The values of substitution energy and distance to the site's neighbours shown here for 8 oxygen-doped crystals come from MACE-MPA-0 calculations carried out in MACE.

| crystal | crystal structure | defect | substitution energy (eV) | mean distance to neighbours (Å) |
|---|---|---|---|---|
| Hf4CN3 | Pm-3m | O-doped, cell of 32 atoms | −1.3 | 2.34 |
| Zr4HfN5 | R-3m | O-doped, cell of 30 atoms | −1.6 | 2.39 |
| Hf2TiN3 | P2/m | O-doped, cell of 24 atoms | −1.6 | 2.32 |
| Si5GeN8 | R-3m | O-doped, cell of 28 atoms | −1.7 | 1.98 |
| AlGa2N3 | P3m1 | O-doped, +4.5% biaxial strain in the (0001) plane, cell of 24 atoms | −2.1 | 2.09 |
| Hf3Ge3N8 | R3 | O-doped, cell of 28 atoms | −2.4 | 2.08 |
| SnC | P3m1 | O-doped, cell of 24 atoms | −2.7 | 1.43 |
| YScN2 | P4/mmm | O-doped, cell of 32 atoms | −3.4 | 2.42 |

Across these crystals, the substitution energy and the distance to the site's neighbours do not appear to be related in any obvious way. The distance to the site's neighbours is largest for O-doped YScN2 and smallest for O-doped SnC, at 2.42 Å and 1.43 Å respectively.